Data for crystals that contain tungsten: calculated volume per atom, density and formation energy

We calculated the volume per atom, density and formation energy of 11 crystals that contain tungsten with MACE-MPA-0. The calculations were run in MACE 0.3.16, and the results are collected in the table below. The mean atomic mass is given from the formula of each crystal. No calculation of the structure enters it.

```
crystal	structure	volume per atom (Å³)	mean atomic mass (u)	density (g/cm³)	formation energy (eV/atom)
PtIrW2	Pmm2	15.21	188.7	20.599	-0.27
TaW	C2/m	17.07	182.4	17.740	-0.07
CoW6Mo	P-6m2	15.65	157.2	16.684	0.40
W3SiGe5	Fmm2	15.13	104.8	11.497	-0.01
Zr3RuW2Si3	Amm2	16.46	91.9	9.269	-0.72
ZrHfWN3	P3m1	11.48	82.6	11.948	-1.19
Ti2WGe6	C222	15.78	79.5	8.366	-0.27
Mn3Zn4W	P4/mmm	14.01	76.3	9.039	0.16
W2MoSi6	Fmmm	13.53	70.2	8.623	-0.41
TiNb2WC4	P3m1	12.72	58.2	7.595	-0.10
WB4	Immm	8.64	45.4	8.725	-0.05
```

Among these crystals the density is highest for PtIrW2 and lowest for TiNb2WC4, with values of 20.599 g/cm³ and 7.595 g/cm³. The density and the mean atomic mass tend to go together here. Where the density is higher, the mean atomic mass is mostly higher as well. WB4 and Ti2WGe6 show an exception. The density is higher for WB4 (8.725 g/cm³, against 8.366 g/cm³ for Ti2WGe6), yet the mean atomic mass of WB4 is lower: 45.4 u against 79.5 u. Ti2WGe6 has heavier atoms than WB4 and is still less dense. The larger volume per atom of Ti2WGe6, 15.78 Å³ compared with 8.64 Å³, accounts for this, since density is mean atomic mass divided by volume per atom.